**Band gaps for a set of crystals that contain bismuth**

For 9 crystals that contain bismuth, the band gaps below were computed with HSE06 using the unnamed plane-wave code. Each structure was first relaxed with PBEsol. No calculation is needed for the mean atomic mass: the formula gives it.

```
crystal,band gap (eV),mean atomic mass (u)
ScBiO3 (Pnma),4.0,60
NaBiS2 (P-6m2),2.2,74
YBi2BrO4 (P4/mmm),2.4,81
LuBi2ClO4 (P4/mmm),2.5,87
Sr2Ca2Bi2O (Imm2),1.4,98
LaCrBiO (P4/nmm),0.0,104
AuBiS2 (P-6m2),1.4,118
TlBiS2 (P6_3/mmc),0.8,119
Tl2BiSbTe4 (C2/m),0.4,156
```

The band gap is largest for ScBiO3, at 4.0 eV, and smallest for LaCrBiO, at 0.0 eV. In most pairs of crystals, the one with the higher mean atomic mass has the smaller band gap. The trend fails for LuBi2ClO4 against NaBiS2. With the higher mean atomic mass (87 u against 74 u), LuBi2ClO4 has the larger band gap (2.5 eV against 2.2 eV). The same holds for TlBiS2 relative to LaCrBiO: with 119 u against 104 u, TlBiS2 has the higher mean atomic mass, and its band gap is nevertheless larger, at 0.8 eV against 0.0 eV.